Calculated work function, surface energy and density of states near the Fermi level of films with (100) faces that contain tungsten

The 13 films with (100) faces that contain tungsten in the table below are compared by their work function, surface energy and density of states near the Fermi level, which were computed with VASP 6.6.1 at the r2SCAN level.

<table>
<tr><th>crystal</th><th>crystal structure</th><th>film</th><th>work function (eV)</th><th>surface energy (J/m²)</th><th>DOS within 0.2 eV of the Fermi level (states/eV per atom)</th></tr>
<tr><td>TaWMo(100)</td><td>Fmm2</td><td>4.8 Å</td><td>3.963</td><td>3.676</td><td>1.262</td></tr>
<tr><td>Ta4W(100)</td><td>I4/m</td><td>10.9 Å</td><td>4.033</td><td>3.086</td><td>0.967</td></tr>
<tr><td>RhW(100)</td><td>Pmma</td><td>11.0 Å</td><td>4.855</td><td>2.639</td><td>0.766</td></tr>
<tr><td>NbW8(100)</td><td>I4/mmm</td><td>14.3 Å</td><td>4.356</td><td>4.347</td><td>0.683</td></tr>
<tr><td>W6Mo(100)</td><td>C2/m</td><td>9.0 Å</td><td>4.256</td><td>3.698</td><td>0.633</td></tr>
<tr><td>WMoC(100)</td><td>Pca2_1</td><td>6.0 Å</td><td>4.244</td><td>3.168</td><td>0.624</td></tr>
<tr><td>WMo5(100)</td><td>C2/m</td><td>15.4 Å</td><td>4.089</td><td>3.142</td><td>0.596</td></tr>
<tr><td>VWSi4(100)</td><td>Cmmm</td><td>11.2 Å</td><td>4.131</td><td>2.309</td><td>0.594</td></tr>
<tr><td>NbWO4(100)</td><td>Cmmm</td><td>10.5 Å</td><td>4.638</td><td>1.721</td><td>0.453</td></tr>
<tr><td>WMoSi4(100)</td><td>Cmmm</td><td>9.0 Å</td><td>4.248</td><td>2.359</td><td>0.421</td></tr>
<tr><td>VWN2(100)</td><td>Imm2</td><td>9.8 Å</td><td>4.560</td><td>2.770</td><td>0.417</td></tr>
<tr><td>WP2(100)</td><td>C2/m</td><td>11.1 Å</td><td>4.768</td><td>1.632</td><td>0.399</td></tr>
<tr><td>TaW2Si6(100)</td><td>C2/m</td><td>15.8 Å</td><td>4.396</td><td>2.424</td><td>0.390</td></tr>
</table>

Of all the crystals in the table, TaWMo(100) has the highest density of states near the Fermi level at 1.262 states/eV per atom, while TaW2Si6(100) has the lowest density of states near the Fermi level at 0.390 states/eV per atom. The surface energy and the density of states near the Fermi level appear to be linked, since a higher surface energy generally comes with a higher density of states near the Fermi level in this set. When W6Mo(100) and Ta4W(100) are compared, the tendency is reversed: W6Mo(100) has the higher surface energy, 3.698 J/m² against 3.086 J/m², yet its density of states near the Fermi level is lower, 0.633 states/eV per atom against 0.967 states/eV per atom. The crystals WMoC(100) and RhW(100) break the pattern as well, since WMoC(100) combines the higher surface energy of the two (3.168 J/m² vs. 2.639 J/m²) with a lower density of states near the Fermi level (0.624 states/eV per atom vs. 0.766 states/eV per atom). In terms of surface energy, Ta4W(100) and WMo5(100) are almost the same (3.086 J/m² against 3.142 J/m²), whereas their density of states near the Fermi level is clearly different (0.967 states/eV per atom against 0.596 states/eV per atom). A mean density of states near the Fermi level of 0.873 states/eV per atom is found for the 3 crystals that contain tantalum, against 0.559 states/eV per atom for all the others.